## Volume per atom and density of crystals of three elements

The table lists the volume per atom and density of 17 crystals of three elements, calculated with MACE-MPA-0 in MACE 0.3.16. Of the quantities in the table, the mean atomic mass alone is fixed by the formula and is not a calculated result.

```
crystal    structure  mean atomic mass (u)  volume per atom (Å³)  density (g/cm³)
Ta6GaGe         Pm-3                   154                 16.66           15.298
MnAu2Sn      Heusler                   142                 18.88           12.480
PtRhMo2         Pmm2                   122                 14.98           13.574
Y3BiSe4        Pm-3m                    99                 25.51            6.441
NiPtSi         P-62m                    94                 13.29           11.742
MgZn3Te4          Pm                    91                 31.12            4.874
TaNiSi2       P4/mmm                    74                 13.39            9.171
ZrSeS     I2_12_12_1                    67                 33.70            3.322
Sc2CoSn       P4/mmm                    67                 19.05            5.831
V6CoNi          Pm-3                    53                 12.48            7.038
TaNbO5            Pm                    51                 14.46            5.805
Cu4SnP10         R3m                    46                 18.15            4.163
Na3BiO4         P2/c                    43                 13.73            5.171
Cu2SiS3           Cc                    42                 17.76            3.916
Mg5Cd2O7        R-3m                    33                 10.75            5.058
TiSi3C4         P3m1                    23                 11.26            3.322
NaLi2H3        P-3m1                     7                 10.02            1.102
```

A higher mean atomic mass is, for most entries, accompanied by a higher density. Compared with Na3BiO4, ZrSeS combines a higher mean atomic mass (67 u versus 43 u) with a lower density (3.322 g/cm³ versus 5.171 g/cm³), contrary to the tendency stated above. ZrSeS has heavier atoms than Na3BiO4 but is nonetheless less dense. The reason is the volume per atom, which is 33.70 Å³ for ZrSeS and 13.73 Å³ for Na3BiO4. The larger volume more than compensates for the heavier atoms. Ta6GaGe and NaLi2H3 mark the two ends of the density range, at 15.298 g/cm³ and 1.102 g/cm³ respectively.